## Distance to the site's neighbours and change in volume per atom across a set of point defects in crystals that contain silicon

The 12 point defects in crystals that contain silicon in the following table are characterised by their distance to the site's neighbours and change in volume per atom, each value being the result of a calculation with PBEsol in GPAW.

```
crystal,crystal structure,defect,mean distance to neighbours (Å),change in volume (%)
Si7C,P-43m,"B-doped, cell of 32 atoms",1.7391,-2.86
SiC,P6_3mc,16.7% N,1.8737,-1.48
NbSi3C4,P3m1,"Y-doped, cell of 32 atoms",2.2365,2.02
Si5Ge3,Pmm2,"Ga-doped, cell of 32 atoms",2.4185,0.14
Si7Ge5,Cm,"Al-doped, cell of 24 atoms",2.4269,0.63
NiSi,P2_13,25% Ge,2.4470,3.29
Si,R-3,3.12% As,2.4509,0.63
SiGe,Cm,"Al-doped, cell of 30 atoms",2.4522,0.65
SiGe2,P3m1,"As-doped, +4.5% biaxial strain in the (0001) plane, cell of 24 atoms",2.5600,-0.21
NiRuSi2,P2_1,25% Fe,2.5810,-2.25
SiGe4Sn3,P3m1,25% Sb,2.6352,6.66
ZrCuSiAs,P4/nmm,"Ta-doped, cell of 32 atoms",2.7073,-0.78
```

The distance to the site's neighbours and the change in volume per atom of these crystals do not appear to be related in any clear way. The largest change in volume per atom in the table belongs to SiGe4Sn3 with 25% Sb and the smallest to B-doped Si7C, the two values being 6.66 % and -2.86 %.